Table of formation energy and volume per atom for crystals of four elements

For 8 crystals of four elements, formation energy and volume per atom were computed using PET-OMat-S+D3(BJ) in UPET 0.3.1, and the results are collected below.

| crystal | structure | formation energy (eV/atom) | volume per atom (Å³) |
|---|---|---|---|
| Cs2Cd3As2Se | P6/mmm | 0.192 | 62.1 |
| ZnHgTeSe | Pmm2 | −0.294 | 28.7 |
| Hg5TeSeS3 | Imm2 | −0.152 | 28.4 |
| Bi2As2Te3Se3 | Cm | −0.100 | 28.3 |
| AlGaSbAs | R3m | −0.198 | 26.1 |
| HfSnSe2S2 | P3m1 | −0.980 | 23.7 |
| PtSnSe2S2 | P2/m | −0.466 | 21.4 |
| Sc2Al2InN5 | R-3m | −1.308 | 10.3 |

At 0.192 eV/atom, the formation energy of Cs2Cd3As2Se is the highest in the set, while Sc2Al2InN5 sits at the bottom with −1.308 eV/atom. Crystals with a larger volume per atom mostly have a higher formation energy as well, though not in every case. Not every pair fits. ZnHgTeSe has 28.7 Å³ for the volume per atom and Bi2As2Te3Se3 has 28.3 Å³, but the formation energy of ZnHgTeSe (−0.294 eV/atom) is lower than that of Bi2As2Te3Se3 (−0.100 eV/atom). Splitting the table, the 3 crystals that contain arsenic give a mean formation energy of −0.035 eV/atom, and the remaining ones −0.640 eV/atom.